Below are 11 films with (001) faces with their density of states near the Fermi level and net spin moment per atom, calculated with LDA using SIESTA 5.4.2.

\begin{tabular}{lrrrr}
\hline
crystal & crystal structure & film & DOS within 0.2 eV of the Fermi level (states/eV per atom) & net moment per atom (μB) \\
\hline
Fe4Co(001) & I4/mmm & 21.1 Å & 1.1 & 2.26 \\
MnAu2(001) & I4/mmm & 4.3 Å & 0.5 & 1.44 \\
FeNi4(001) & Immm & 6.1 Å & 1.7 & 1.01 \\
CrGeTe2(001) & Pnnm & 8.1 Å & 0.3 & 1.00 \\
CoAg(001) & – & 8 Å, Co at the surface & 1.8 & 0.93 \\
VO2(001) & P4\_2/mnm & 5.6 Å & 0.6 & 0.31 \\
Sr2CrO4(001) & I4/mmm & 12.6 Å & 0.4 & 0.26 \\
Mg2TiAl3Cu2(001) & – & 14 Å, Ti at the surface & 0.6 & 0.13 \\
NiCu4Ru2(001) & – & 8 Å, Ru at the surface & 1.5 & 0.05 \\
Co3Se4(001) & C2/m & 15.8 Å & 0.9 & 0.04 \\
HfTiZn(001) & – & 11 Å, Hf at the surface & 0.9 & 0.00 \\
\hline
\end{tabular}

The net spin moment per atom is largest for Fe4Co(001) (2.26 μB) and smallest for HfTiZn(001) (0.00 μB). The density of states near the Fermi level and the net spin moment per atom show no clear relation in this table.